### Results for films that contain cadmium: surface energy and mean nearest-neighbour distance

For 14 films that contain cadmium, the table shows surface energy and mean nearest-neighbour distance. These are results of PET-MAD-S 1.6 calculations run in UPET 0.3.1.

| crystal | crystal structure | film | surface energy (J/m²) | mean nearest-neighbour distance (Å) |
|---|---|---|---|---|
| CdAu3(111) | Cu3Au type | 7.3 Å | 0.77 | 2.95 |
| LiCdSn(11-20) | P6_3/mmc | 9.6 Å | 0.53 | 2.92 |
| CdSnBiSb(11-20) | R3m | 9.4 Å | 0.42 | 2.82 |
| CaZnCdSb2(11-20) | P3m1 | 6.8 Å | 0.58 | 2.79 |
| CaCd2As2(11-20) | P-3m1 | 8.9 Å | 0.75 | 2.73 |
| Cd3Te2Se(11-20) | P3m1 | 6.9 Å | 0.32 | 2.70 |
| Cd2TeSe(11-20) | P3m1 | 8.9 Å | 0.24 | 2.66 |
| CdHg2Te2S(11-20) | P3m1 | 4.5 Å | 0.17 | 2.62 |
| CdSe(10-10) | wurtzite | 3.8 Å | 0.29 | 2.57 |
| CdHgTeS(11-20) | P3m1 | 8.7 Å | 0.15 | 2.57 |
| Cd2TeS(11-20) | R3m | 4.4 Å | 0.25 | 2.55 |
| ZnCd2SeS2(010) | Imm2 | 6.1 Å | 0.51 | 2.40 |
| Li4CdP2(11-20) | R-3m | 4.4 Å | 0.50 | 2.39 |
| MgCd3O4(010) | Cm | 7.1 Å | 1.00 | 2.03 |

Of the crystals listed, CdAu3(111) has the largest mean nearest-neighbour distance (2.95 Å). The smallest belongs to MgCd3O4(010) (2.03 Å). There is no clear relation between the mean nearest-neighbour distance and the surface energy in this table. For CaCd2As2(11-20) and Cd3Te2Se(11-20) the mean nearest-neighbour distance is nearly equal, 2.73 Å against 2.70 Å, whilst the surface energy is 0.75 J/m² against 0.32 J/m².